# Calculated Fermi velocity, density of states near the Fermi level and formation energy for a set of crystals that contain aluminium

This screening covered 10 crystals that contain aluminium. Their Fermi velocity, density of states near the Fermi level and formation energy were computed with RPBE in GPAW and are collected in the table. Keep in mind that the mean atomic mass is taken from the formula and is not an output of the calculations.

```
crystal      structure  mean Fermi velocity (×10⁵ m/s)  mean atomic mass (u)  DOS within 0.2 eV of the Fermi level (states/eV per atom)  formation energy (eV/atom)
Al2Au     antifluorite                            10.9                    84                                                        0.3                     -0.4170
LiAl2         fluorite                            10.8                    20                                                        0.4                      0.2000
Al2Pt     antifluorite                             9.9                    83                                                        0.4                     -0.8548
HfAl3           I4/mmm                             6.4                    65                                                        0.3                     -0.3810
Al3Co           P4/mmm                             5.7                    35                                                        0.5                     -0.2487
LiAl             Fd-3m                             5.4                    17                                                        0.2                     -0.1807
AlRu         CsCl type                             5.3                    64                                                        0.8                     -0.6231
AlCuIr    half-Heusler                             4.8                    94                                                        0.5                      0.0415
Al2NiRh         P4/mmm                             4.6                    54                                                        0.5                     -0.8176
TiAlCoMo         F-43m                             2.5                    57                                                        1.0                     -0.0346
```

There is a general trend for the Fermi velocity to fall as the density of states near the Fermi level rises, although it does not hold for every crystal. The trend has exceptions. LiAl2 has a higher density of states near the Fermi level than LiAl (0.4 states/eV per atom against 0.2 states/eV per atom), yet its Fermi velocity, 10.8 ×10⁵ m/s, is higher than that of LiAl, 5.4 ×10⁵ m/s. The same kind of exception appears for AlRu and Al2NiRh. With 0.8 states/eV per atom, AlRu has a higher density of states near the Fermi level than Al2NiRh, which has 0.5 states/eV per atom. Even so, the Fermi velocity of AlRu (5.3 ×10⁵ m/s) is higher than that of Al2NiRh (4.6 ×10⁵ m/s). The highest density of states near the Fermi level in the table, 1.0 states/eV per atom, is found for TiAlCoMo. At the other end, LiAl has the lowest density of states near the Fermi level, 0.2 states/eV per atom.